**Outward shift of the neighbours, defect formation energy and gap between filled and empty levels of tellurium vacancies**

Let's start with the table. It has 6 tellurium vacancies, and the outward shift of the neighbours, defect formation energy and gap between filled and empty levels for each come from calculations with PBE+D3(BJ) in VASP.

| crystal | crystal structure | defect | mean outward shift of neighbours (Å) | defect formation energy (eV) | gap between filled and empty levels (eV) |
|---|---|---|---|---|---|
| InSbTe2Se | R3m | Te vacancy (site 2 of 4), cell of 29 atoms | 0.22 | 1.554 | 0.000 |
| WMoTeS3 | P3m1 | Te vacancy (site 2 of 2), cell of 35 atoms | -0.07 | 1.606 | 0.000 |
| InTe | P6_3/mmc | Te vacancy, cell of 31 atoms | -0.35 | 2.130 | 0.031 |
| Sb2Te2Se | R3m | Te vacancy (3-fold site), cell of 34 atoms | -0.13 | 1.598 | 0.131 |
| PbBi4Te7 | P-3m1 | Te vacancy (site 3 of 4), cell of 35 atoms | -0.20 | 1.853 | 0.383 |
| Al4TeSe2S | P3m1 | Te vacancy, cell of 31 atoms | -0.35 | 1.782 | 0.676 |

If you sort by defect formation energy, the outward shift of the neighbours mostly goes down, so a higher defect formation energy tends to come with a smaller outward shift of the neighbours. Not every crystal fits, though. The Te vacancy in WMoTeS3 has a defect formation energy of 1.606 eV against 1.598 eV for the Te vacancy in Sb2Te2Se, but its outward shift of the neighbours, at -0.07 Å, is larger than the -0.13 Å of the Te vacancy in Sb2Te2Se. These are neutral defects. Their energies are given for exchanging atoms with the pure elements.